Calculated lattice parameter a and minimum direct gap of crystals of space group P6_3mc

Each row is one of 10 crystals of space group P6_3mc. The columns give the lattice parameter a and minimum direct gap. These were calculated in GPAW with WC.

| crystal | a (Å) | minimum direct gap (eV) |
|---|---|---|
| BeHgS2 | 3.722 | 0.75 |
| LiZnSb | 4.399 | 0.35 |
| KSnSb | 4.365 | 0.37 |
| HgPbTe2 | 4.588 | 0.54 |
| MgHgS2 | 4.097 | 0.74 |
| ZnS | 3.787 | 2.07 |
| LiBeSb | 4.149 | 1.26 |
| KSnAs | 4.103 | 0.46 |
| LiMgSb | 4.655 | 1.31 |
| CdHgS2 | 4.148 | 0.16 |

The lattice parameter a ranges from 3.722 Å for BeHgS2 to 4.655 Å for LiMgSb. The minimum direct gap and the lattice parameter a show no clear relation in this table. Mean lattice parameter a of the 4 crystals that contain sulfur: 3.938 Å. Mean lattice parameter a of the others: 4.377 Å.